## The minimum direct gap, volume per atom, density and lattice parameter c of crystals of space group Ibam that contain arsenic

This table contains 6 crystals of space group Ibam that contain arsenic together with their minimum direct gap, volume per atom, density and lattice parameter c. None of the values were taken from elsewhere, since I calculated all of them with PBEsol in VASP 6.6.1.

| crystal | minimum direct gap (eV) | volume per atom (Å³) | density (g/cm³) | c (Å) |
|---|---|---|---|---|
| Cs2SnAs2 | 1.2 | 39.044 | 4.5 | 6.937 |
| K2SnAs2 | 1.1 | 33.326 | 3.5 | 6.909 |
| Rb2SnAs2 | 1.0 | 35.924 | 4.1 | 6.931 |
| K2NaGaAs2 | 0.9 | 26.988 | 3.3 | 6.541 |
| Na2SnAs2 | 0.7 | 27.912 | 3.7 | 6.867 |
| Ba2ZnAs2 | 0.7 | 29.607 | 5.5 | 6.502 |

The lattice parameter c ranges from 6.502 Å for Ba2ZnAs2 to 6.937 Å for Cs2SnAs2. In general I found that a larger lattice parameter c goes together with a larger minimum direct gap, but not in every case.

I noticed at least one case that does not fit. With 6.931 Å, the lattice parameter c of Rb2SnAs2 is larger than the 6.909 Å of K2SnAs2, but the minimum direct gap of Rb2SnAs2 is smaller, at 1.0 eV against 1.1 eV. I also looked at the series Na2SnAs2 6.867 Å, K2SnAs2 6.909 Å, Rb2SnAs2 6.931 Å, Cs2SnAs2 6.937 Å. Here a single element is replaced by the next one down its group, and each replacement raises the lattice parameter c.